## Formation energy and band gap of crystals of space group C2

The table below lists the formation energy and band gap of 7 crystals of space group C2. All values were calculated with PBE in Quantum ESPRESSO.

```
crystal     formation energy (eV/atom)  band gap (eV)
Zr6TiGeO16                       −3.14          3.536
Li4TaSbO6                        −2.07          3.098
Li4NbSbO6                        −2.02          2.405
RbNaBi2O4                        −1.32          2.121
ScInN2                           −0.76          1.698
Ti2Ta3NbC6                       −0.78          0.000
Li4VSbO6                         −1.95          0.000
```

Crystals with a larger band gap tend to have a lower formation energy. ScInN2 and Li4VSbO6 run against this tendency. ScInN2 has the larger band gap (1.698 eV against 0.000 eV), yet its formation energy is higher (−0.76 eV/atom against −1.95 eV/atom). In the sequence Li4VSbO6 0.000 eV, Li4NbSbO6 2.405 eV, Li4TaSbO6 3.098 eV, each replacement down the group raises the band gap.